This table lists the density, volume per atom, Fermi velocity and density of states near the Fermi level of 16 crystals of space group P4/mmm. All values were calculated with AM05 in VASP.

| crystal | density (g/cm³) | volume per atom (Å³) | mean Fermi velocity (×10⁵ m/s) | DOS within 0.2 eV of the Fermi level (states/eV per atom) |
|---|---|---|---|---|
| Cu2ClF | 5.53 | 13.6 | 1.837 | 0.17 |
| ZnNiPd2 | 10.73 | 13.0 | 2.745 | 0.80 |
| Cd2SeS | 6.57 | 21.2 | 3.246 | 0.19 |
| TiAl | 3.94 | 15.8 | 3.714 | 0.90 |
| TaAlCo2 | 10.88 | 12.4 | 3.737 | 0.71 |
| HfNb3 | 10.23 | 18.6 | 4.263 | 1.48 |
| InPbTe2 | 7.52 | 31.9 | 5.549 | 0.41 |
| WMoN2 | 12.94 | 9.9 | 5.816 | 0.66 |
| HfWN2 | 15.37 | 10.5 | 6.232 | 0.50 |
| ZnNiCu2 | 9.14 | 11.4 | 6.353 | 0.28 |
| ZnNiAg2 | 9.97 | 14.2 | 6.437 | 0.29 |
| HfTaCN | 14.40 | 11.1 | 9.132 | 0.31 |
| ZrTaN2 | 11.29 | 11.0 | 9.213 | 0.40 |
| Ga2TeS | 5.84 | 21.3 | 9.374 | 0.32 |
| CuAu | 15.27 | 14.2 | 9.724 | 0.27 |
| In2Pd | 8.94 | 20.8 | 9.774 | 0.38 |

In this table, knowing the Fermi velocity of a crystal tells you little about its density of states near the Fermi level. The two are not clearly linked. Now group the crystals. Take the 3 that contain copper. Their density of states near the Fermi level averages 0.24 states/eV per atom. For the rest, the average is 0.57 states/eV per atom.